### Gallium-doped crystals: distance to the site's neighbours and maximum gap near the Fermi level

The table lists distance to the site's neighbours and maximum gap near the Fermi level for 16 gallium-doped crystals, calculated with r2SCAN+D3(BJ) in the unnamed code.

```
crystal	crystal structure	defect	mean distance to neighbours (Å)	max. gap near the Fermi level (eV)
ZnSnAs2	I-42d	Ga-doped, cell of 32 atoms	2.471	0.27
ZnIn2S4	P6_3mc	Ga-doped, cell of 42 atoms	2.312	0.36
ZnSn3O4	I4mm	Ga-doped, cell of 32 atoms	2.023	0.61
ZnGeAs2	I-42d	Ga-doped, cell of 40 atoms	2.429	0.75
InSe	P6_3/mmc	Ga-doped, cell of 32 atoms	2.524	0.92
Cd4Te3S	Pmm2	Ga-doped, cell of 32 atoms	2.727	0.92
Bi2Se3	R-3m	Ga-doped, cell of 35 atoms	3.104	0.97
Si2SnC3	Cm	Ga-doped, cell of 24 atoms	2.042	1.30
SiS2	CdI2 type	Ga-doped, cell of 27 atoms	2.407	1.54
In2CdO4	spinel	Ga-doped, cell of 56 atoms	2.026	1.60
MgSnO2	Pm	Ga-doped, cell of 24 atoms	1.928	1.91
Zn3CdS4	P3m1	Ga-doped, cell of 32 atoms	2.428	1.97
ZnWO4	P2/c	Ga-doped, cell of 24 atoms	2.012	3.29
In2Si2O7	C2/m	Ga-doped, cell of 44 atoms	2.013	3.73
SnF4	I4/mmm	Ga-doped, cell of 25 atoms	1.897	4.35
Ca2SiO4	I4/mmm	Ga-doped, cell of 35 atoms	1.924	5.00
```

- The largest distance to the site's neighbours in the table belongs to Ga-doped Bi2Se3 (3.104 Å), the smallest to Ga-doped SnF4 (1.897 Å).
- In most pairs of crystals, the one with the larger distance to the site's neighbours has the smaller maximum gap near the Fermi level.
- The tendency does not hold for Ga-doped Bi2Se3 and Ga-doped ZnIn2S4. Although the distance to the site's neighbours of Ga-doped Bi2Se3 is larger (3.104 Å compared with 2.312 Å), its maximum gap near the Fermi level of 0.97 eV is larger than the 0.36 eV of Ga-doped ZnIn2S4.
- Although the distance to the site's neighbours of Ga-doped ZnSn3O4 (2.023 Å) is close to that of Ga-doped ZnWO4 (2.012 Å), the two differ noticeably in maximum gap near the Fermi level, with 0.61 eV against 3.29 eV.